Crystals that contain titanium compared by effective electron mass, minimum optical phonon frequency, formation energy and electronic permittivity

Below are the effective electron mass, minimum optical phonon frequency, formation energy and electronic permittivity of 6 crystals that contain titanium. Each value was computed with r2SCAN in the unnamed plane-wave code.

```
crystal,structure,electron mass (mₑ),min. optical phonon at Γ (cm⁻¹),formation energy (eV/atom),electronic relative permittivity
Ti2SiGeO8,I-4m2,3.6,134.3,-2.73,5.4
BaCaTi2O6,Amm2,0.8,23.4,-3.40,5.3
ZrTiO4,I-4m2,0.8,-153.2,-3.48,5.1
HfTi3O8,P-42m,2.2,-169.4,-3.35,6.4
Ba2ZrTiO6,Fm-3m,0.7,120.3,-3.51,5.1
CaTiO3,cubic perovskite,0.6,-129.8,-3.38,5.6
```

In most of the table, where the electronic permittivity is higher, the formation energy is higher as well. HfTi3O8 and Ti2SiGeO8 run against this tendency. Although the electronic permittivity of HfTi3O8 is higher, 6.4 as against 5.4, its formation energy (-3.35 eV/atom) is lower than that of Ti2SiGeO8 (-2.73 eV/atom).

Frequencies listed as negative are imaginary. Their presence means that the structure, as given, is not stable.